Calculated defect formation energy and gap between filled and empty levels of point defects in crystals that contain selenium

For 13 point defects in crystals that contain selenium, the defect formation energy and gap between filled and empty levels were calculated with PBE using VASP 6.6.1, and the results are collected in the following table.

| crystal | crystal structure | defect | defect formation energy (eV) | gap between filled and empty levels (eV) |
|---|---|---|---|---|
| GaInSe2 | – | Ga vacancy, sheet, cell of 31 atoms | 2.3 | 0.0 |
| Zn3SeS2 | Cm | S vacancy (site 1 of 2), +1.2% biaxial strain in the (11-20) plane, cell of 23 atoms | 3.6 | 1.2 |
| Zn2TeSe | P3m1 | Se-on-Zn antisite (next to 1 Se and 3 Te), cell of 36 atoms | 2.5 | 0.2 |
| ZnCdSeS | Pmm2 | Zn vacancy, cell of 31 atoms | 3.6 | 0.0 |
| ZnHgSeS | R3m | S vacancy, cell of 27 atoms | 1.3 | 1.2 |
| Cu2ZnSnSe4 | I-4 | Cu vacancy (site 2 of 2), cell of 31 atoms | 0.5 | 0.0 |
| Ga2SeS | – | S-on-Se antisite, sheet, cell of 32 atoms | −0.1 | 2.0 |
| AlInHgSe2S2 | C2 | Hg vacancy, cell of 34 atoms | 2.5 | 0.0 |
| PtSn2Se3S3 | – | Se vacancy (site 1 of 3), sheet, cell of 26 atoms | 1.6 | 0.5 |
| Sn2SeS3 | Ima2 | H interstitial, cell of 25 atoms | 0.4 | 0.0 |
| Al2CdSe4 | spinel | Cd interstitial, cell of 29 atoms | 2.4 | 0.0 |
| Hg4Te3Se | R3m | Hg interstitial, cell of 33 atoms | 1.1 | 0.0 |
| Cs2Se5 | P2_12_12_1 | Se vacancy (site 4 of 5), cell of 27 atoms | −0.6 | 0.9 |

Sorting the crystals by defect formation energy reveals no consistent pattern in their gap between filled and empty levels. These are neutral defects, and their energies assume that atoms are exchanged with the pure elements.